Results for elemental crystals: mean nearest-neighbour distance and net spin moment per atom

Here you find 9 elemental crystals. For each of them, the mean nearest-neighbour distance and net spin moment per atom were calculated with r2SCAN in VASP 6.6.1, and the table shows the results.

```
crystal        mean nearest-neighbour distance (Å)  net moment per atom (μB)
Ti (bcc)                                     2.816                     1.446
Fe (bcc)                                     2.477                     2.623
Gd (hcp)                                     3.622                     7.934
Rh (bcc)                                     2.648                     0.764
Co (Fd-3m)                                   2.416                     1.851
Fe (I4/mmm)                                  2.417                     0.000
Co (bcc)                                     2.424                     1.907
Co (P6_3/mmc)                                2.469                     1.776
Tm (hcp)                                     3.586                     1.095
```

The mean nearest-neighbour distance does not follow the net spin moment per atom in any clear way here. The largest net spin moment per atom in the table belongs to Gd and the smallest net spin moment per atom to Fe (I4/mmm).